The table holds minimum direct gaps for 10 crystals that contain titanium. The values come from PBE calculations run in CP2K. Before these calculations, each structure was relaxed with PBEsol. No calculation lies behind the mean atomic mass. The formula fixes it.

| crystal | structure | minimum direct gap (eV) | mean atomic mass (u) |
|---|---|---|---|
| ZrTiGe2O8 | Pmm2 | 1.99 | 34 |
| Ti2SnO6 | C222 | 3.67 | 34 |
| HfTi2GeO8 | Pmm2 | 2.23 | 40 |
| SrMgHfTiO6 | Pmm2 | 2.83 | 43 |
| SrTi2PbO6 | I-42m | 1.92 | 49 |
| TiCd2SnO6 | R3 | 2.39 | 49 |
| ZrHf2TiO8 | Amm2 | 2.86 | 52 |
| BaTi2PbO6 | Amm2 | 2.41 | 54 |
| HfTiW2O10 | Pmm2 | 0.41 | 54 |
| TiSnPb2O6 | Fm-3m | 2.53 | 68 |

Of all entries, Ti2SnO6 has the largest minimum direct gap, at 3.67 eV, and HfTiW2O10 the smallest, at 0.41 eV. No clear link between minimum direct gap and mean atomic mass appears here. Averaged over the 3 crystals that contain tin, the minimum direct gap is 2.86 eV. For the remaining crystals it is 2.09 eV.